### Phosphorus-doped crystals compared by maximum atomic spin moment, density of states near the Fermi level and substitution energy

The table lists the maximum atomic spin moment, density of states near the Fermi level and substitution energy of 6 phosphorus-doped crystals, calculated with r2SCAN in the unnamed plane-wave code.

```
crystal,crystal structure,defect,max. spin moment of an atom (μB),DOS within 0.4 eV of the Fermi level (states/eV per atom),substitution energy (eV)
Fe2O3,R-3c,"P-doped, cell of 40 atoms",4.0,0.29,-0.4
Mn3SnC,Pm-3m,"P-doped, cell of 40 atoms",3.5,0.56,0.1
Sr3MnN3,P6_3/m,"P-doped, cell of 28 atoms",1.7,0.31,0.7
Co2B,I4/mcm,"P-doped, cell of 24 atoms",1.5,0.70,0.3
Cu4O3,I4_1/amd,"P-doped, cell of 28 atoms",0.6,0.24,3.4
CaNi3O4,Pm-3n,"P-doped, cell of 32 atoms",0.3,0.29,4.6
```

P-doped Fe2O3 has the largest maximum atomic spin moment in the table (4.0 μB), and P-doped CaNi3O4 has the smallest maximum atomic spin moment (0.3 μB). A higher substitution energy tends to come with a smaller maximum atomic spin moment. P-doped Sr3MnN3 and P-doped Co2B go against this. P-doped Sr3MnN3 has the higher substitution energy (0.7 eV against 0.3 eV), yet its maximum atomic spin moment, 1.7 μB, is larger than that of P-doped Co2B, 1.5 μB.

The energies refer to neutral defects and to atoms taken from or returned to the pure elements.